Listed below are the density and lattice parameter a of 8 crystals with the fcc structure. All values were obtained from calculations with RPBE in VASP.

| crystal | density (g/cm³) | a (Å) |
|---|---|---|
| Re | 20.42 | 3.9269 |
| Au | 17.70 | 4.1968 |
| Rh | 11.95 | 3.8543 |
| Ni | 8.72 | 3.5491 |
| Ce | 8.19 | 4.8436 |
| Sb | 7.23 | 4.8177 |
| La | 5.88 | 5.3954 |
| Cs | 1.69 | 8.0619 |

Crystals with a larger lattice parameter a mostly have a lower density. An exception is found in Re and Ni: Re has the larger lattice parameter a of the two (3.9269 Å against 3.5491 Å), yet its density is higher than that of Ni (20.42 g/cm³ against 8.72 g/cm³).

It is usual for RPBE to give volumes slightly above the measured ones. The densities are then slightly underestimated.